# Computed formation energies across crystals of space group Pmm2 that contain germanium

So far, 10 crystals of space group Pmm2 that contain germanium have been calculated with PBE in SIESTA 5.4.2, and their formation energies are listed in the table. The mean atomic mass is not a calculated result but follows from the formula.

\begin{tabular}{lrr}
\hline
crystal & mean atomic mass (u) & formation energy (eV/atom) \\
\hline
Zn2Cd2GePbO8 & 55 & -1.2158 \\
Ni6Si5Ge & 47 & -0.4021 \\
Ti3MoSi2Ge2 & 55 & -0.3771 \\
Ti3WSi2Ge2 & 66 & -0.3265 \\
Ni4PtSi2Ge & 70 & -0.2853 \\
Cd3Pt3Ge2 & 133 & -0.0991 \\
Au6GeSn & 172 & -0.0182 \\
Cu6GeSn & 72 & 0.0230 \\
SiGe2C & 46 & 0.4268 \\
Ge5C3 & 50 & 0.5859 \\
\hline
\end{tabular}

At 0.5859 eV/atom, the formation energy of Ge5C3 is the highest in the set, while Zn2Cd2GePbO8 comes lowest with −1.2158 eV/atom. As far as this table goes, knowing the formation energy says little about the mean atomic mass.